Calculated formation energy and volume per atom for crystals of space group P2/m that contain platinum

We calculated the formation energy and volume per atom of 10 crystals of space group P2/m that contain platinum with PET-OMat-S, using UPET, and collected the results in the table below.

```
crystal       formation energy (eV/atom)  volume per atom (Å³)
Co4NiCu2Pt                         0.082                11.844
CoNi2Pt                           -0.035                12.206
Fe5Ni3Pt2                         -0.111                12.418
Ni2Pt                             -0.062                12.574
CoNiPt                            -0.068                12.618
CoNi2Pt3                          -0.102                13.359
Co2NiPtSi8                        -0.434                13.719
Mn4Fe3Pd3Pt2                      -0.086                14.055
Nb2NiPt                           -0.371                15.568
CdAuPdPt                          -0.199                17.046
```

Among these crystals, the volume per atom was largest for CdAuPdPt, with 17.046 Å³, and smallest for Co4NiCu2Pt, with 11.844 Å³. In general, a larger volume per atom went together with a lower formation energy, although not in every case. Against this tendency, the volume per atom of CoNiPt (12.618 Å³) exceeded that of Fe5Ni3Pt2 (12.418 Å³), while the formation energy of CoNiPt, at -0.068 eV/atom, was higher than that of Fe5Ni3Pt2, at -0.111 eV/atom. A second deviation was observed for CdAuPdPt, whose volume per atom of 17.046 Å³ exceeded the 13.719 Å³ of Co2NiPtSi8, and whose formation energy of -0.199 eV/atom was nonetheless higher than that of Co2NiPtSi8 (-0.434 eV/atom). For the 5 crystals that contain cobalt, the mean volume per atom came to 12.749 Å³. For the remaining crystals it came to 14.332 Å³. Whether every crystal considered here can be synthesised was not addressed by these calculations, and some of them are known only in theory.